## Table of elastic constant C12, lattice parameter a and density: crystals with the Heusler structure that contain palladium

For 12 crystals with the Heusler structure that contain palladium, elastic constant C12, lattice parameter a and density were calculated with PET-OMAD-S in UPET 0.3.1, and the table gives the results.

| crystal | C12 (GPa) | a (Å) | density (g/cm³) |
|---|---|---|---|
| LiAl2Pd | 92.33 | 6.047 | 5.025 |
| LiGa2Pd | 92.98 | 6.081 | 7.468 |
| MgZnPd2 | 130.36 | 6.140 | 8.679 |
| Al2AgPd | 122.63 | 6.198 | 7.482 |
| HfGaPd2 | 153.09 | 6.340 | 12.017 |
| TiHgPd2 | 171.61 | 6.345 | 11.993 |
| LiPd2Pb | 106.73 | 6.388 | 10.878 |
| LiPd2Bi | 96.67 | 6.450 | 10.613 |
| HfInPd2 | 139.56 | 6.505 | 12.212 |
| ZnPd2Bi | 117.17 | 6.506 | 11.751 |
| LiIn2Pd | 72.63 | 6.515 | 8.239 |
| YInPd2 | 96.66 | 6.688 | 9.250 |

Where the elastic constant C12 is higher, the density is mostly higher too. An exception is MgZnPd2. Its elastic constant C12, 130.36 GPa, is higher than that of LiPd2Pb, 106.73 GPa, but its density, 8.679 g/cm³, is lower than the 10.878 g/cm³ of LiPd2Pb. In the series LiAl2Pd 92.33 GPa, LiGa2Pd 92.98 GPa, LiIn2Pd 72.63 GPa, one element moves down its group, and the elastic constant C12 does not change in one direction.